This table holds 10 films with (10-10) faces. For each one it gives the density of states near the Fermi level and net spin moment per atom, as calculated with LDA in SIESTA 5.4.2. The structures used here come from an earlier relaxation with PBE.

```
crystal,crystal structure,film,DOS within 0.2 eV of the Fermi level (states/eV per atom),net moment per atom (μB)
NiPd5(10-10),P-3m1,9.6 Å,2.03,0.3
CoAg(10-10),R-3m,4.7 Å,1.54,0.9
MnFeTe2(10-10),P-3m1,3.6 Å,1.33,1.6
FeTe(10-10),NiAs type,10.7 Å,1.24,1.1
FeNi(10-10),R-3m,4.4 Å,1.21,1.8
Ti2Nb4C3(10-10),–,"8 Å, Ti at the surface",0.99,0.0
MnTe(10-10),NiAs type,3.7 Å,0.86,2.1
Ta4V2C3(10-10),–,"8 Å, V at the surface",0.83,0.3
Fe2Si(10-10),P-3m1,13.6 Å,0.77,0.9
FeGe(10-10),P6/mmm,14.3 Å,0.77,0.8
```

No clear pattern connects the density of states near the Fermi level with the net spin moment per atom in this table. The mean net spin moment per atom is 1.6 μB for the 3 crystals that contain tellurium, and 0.7 μB for the rest.